The table below lists the band gap, mean nearest-neighbour distance and formation energy of 9 crystals of space group C2 that contain germanium, as I calculated them with r2SCAN in the unnamed code. No calculation was needed for the mean atomic mass, since the formula fixes it.

```
crystal	band gap (eV)	mean nearest-neighbour distance (Å)	mean atomic mass (u)	formation energy (eV/atom)
Ti4Ni5SiGe2	0.00	2.41	54.86	-0.38
HfNiSi2Ge2	0.00	2.57	73.10	0.03
Si2GeO6	5.58	1.63	24.98	-2.59
Hf6Ta2Si2GeC	0.00	2.62	131.14	-0.52
SiGeSn2O8	3.37	1.73	38.84	-1.90
Ti4Ni3Si3Ge2	0.00	2.43	49.76	-0.34
Li4GeCO6	5.03	1.64	17.37	-1.99
TiTaSi2Ge2	0.00	2.58	71.71	-0.37
TiSi2GeO8	4.96	1.65	25.39	-2.72
```

The mean nearest-neighbour distance of Hf6Ta2Si2GeC, 2.62 Å, is the largest in the table, and that of Si2GeO6, 1.63 Å, is the smallest. The mean atomic mass tends to grow with the mean nearest-neighbour distance, with some exceptions. The tendency does not hold for Ti4Ni3Si3Ge2 and Ti4Ni5SiGe2. The mean nearest-neighbour distance of Ti4Ni3Si3Ge2 is larger (2.43 Å against 2.41 Å), but its mean atomic mass (49.76 u) is lower than that of Ti4Ni5SiGe2 (54.86 u).